# Table of band gap, density and volume per atom for crystals that contain calcium

For 9 crystals that contain calcium, the band gap, density and volume per atom were calculated with PBE, using CP2K, and are given in the following table. No calculation enters the mean atomic mass, which is given by the formula of each crystal.

| crystal | structure | mean atomic mass (u) | band gap (eV) | density (g/cm³) | volume per atom (Å³) |
|---|---|---|---|---|---|
| SrCa3 | Cu3Au type | 51.96 | 0.00 | 1.909 | 45.21 |
| SrCaAsBr | P4/mmm | 70.63 | 0.00 | 3.902 | 30.06 |
| CaGa4 | C2/m | 63.79 | 0.00 | 5.067 | 20.91 |
| CaSi2 | P6/mmm | 32.08 | 0.00 | 2.605 | 20.45 |
| CaCuF3 | P2/m | 32.12 | 2.10 | 2.886 | 18.48 |
| CaTiSeO2 | P4/mmm | 39.78 | 0.80 | 4.082 | 16.18 |
| CaScGaN2 | R3m | 36.55 | 1.71 | 4.184 | 14.51 |
| Ca2MgF6 | P-3m1 | 24.27 | 6.31 | 3.102 | 13.00 |
| SrCaOsH6 | F-43m | 36.00 | 2.55 | 5.176 | 11.55 |

The volume per atom and the band gap tend to move in opposite directions across the table. The tendency does not hold for CaCuF3 and CaTiSeO2. With a volume per atom of 18.48 Å³, CaCuF3 exceeds CaTiSeO2 (16.18 Å³), but the band gap of CaCuF3, 2.10 eV, is larger than that of CaTiSeO2, 0.80 eV.

Measured band gaps are usually larger than those calculated with PBE. It should be kept in mind that these calculations say nothing about whether all of the crystals can be made. Several of them exist only on paper.